**Effective hole mass, band gap and effective electron mass across crystals of three elements**

This table gives calculated effective hole mass, band gap and effective electron mass for 6 crystals of three elements. The calculations used AM05 and were run in VASP. The structures come from an earlier relaxation with HSE06.

| crystal | structure | hole mass (mₑ) | band gap (eV) | electron mass (mₑ) |
|---|---|---|---|---|
| CsBaBr3 | Pnma | 1.70 | 4.44 | 0.361 |
| CuBSe2 | I-42d | 0.37 | 1.40 | 0.422 |
| LuAlO3 | cubic perovskite | 0.72 | 3.02 | 0.436 |
| InPF6 | R-3 | 2.96 | 5.04 | 0.771 |
| InAsF6 | R-3 | 3.28 | 4.01 | 0.803 |
| YTaO4 | P2/c | 1.92 | 4.08 | 1.685 |

The effective electron mass is largest for YTaO4 (1.685 mₑ) and smallest for CsBaBr3 (0.361 mₑ). On the whole, the effective electron mass and the effective hole mass rise together, though not in every case. CuBSe2 and CsBaBr3 run the other way. The effective electron mass of CuBSe2, at 0.422 mₑ, is larger than the 0.361 mₑ of CsBaBr3, yet the effective hole mass of CuBSe2 is smaller, at 0.37 mₑ against 1.70 mₑ.